# Results for phosphorus vacancies: defect formation energy and maximum shift of a host atom

Listed in the table are the defect formation energy and maximum shift of a host atom of 7 phosphorus vacancies, computed with r2SCAN+rVV10 using the unnamed code.

| crystal | crystal structure | defect | defect formation energy (eV) | max. shift of a host atom (Å) |
|---|---|---|---|---|
| TaNbAsP | Imm2 | P vacancy, cell of 35 atoms | 4.8 | 0.06 |
| MoP | WC type | P vacancy, cell of 35 atoms | 3.4 | 0.06 |
| BP | P6_3/mmc | P vacancy, cell of 47 atoms | 6.8 | 0.10 |
| CaCuP | P6_3/mmc | P vacancy, cell of 23 atoms | 4.3 | 0.12 |
| LiNi2P2 | I4/mmm | P vacancy, cell of 24 atoms | 2.7 | 0.16 |
| Sc7P3 | P6_3mc | P vacancy, cell of 39 atoms | 0.7 | 0.20 |
| InBP2 | P3m1 | P vacancy (4-fold site), cell of 35 atoms | -0.1 | 0.40 |

Crystals with a larger maximum shift of a host atom tend to have a lower defect formation energy, although the trend is not strict. One exception is worth pointing out: the P vacancy in BP has a larger maximum shift of a host atom than the P vacancy in MoP (0.10 Å against 0.06 Å), but its defect formation energy is higher, 6.8 eV compared with 3.4 eV. At one end of the range is the P vacancy in BP, whose defect formation energy is highest in the table at 6.8 eV, and at the other end is the P vacancy in InBP2, whose defect formation energy is lowest, at -0.1 eV.

The defect energies in this report are for neutral defects, with atoms exchanged with the pure elements.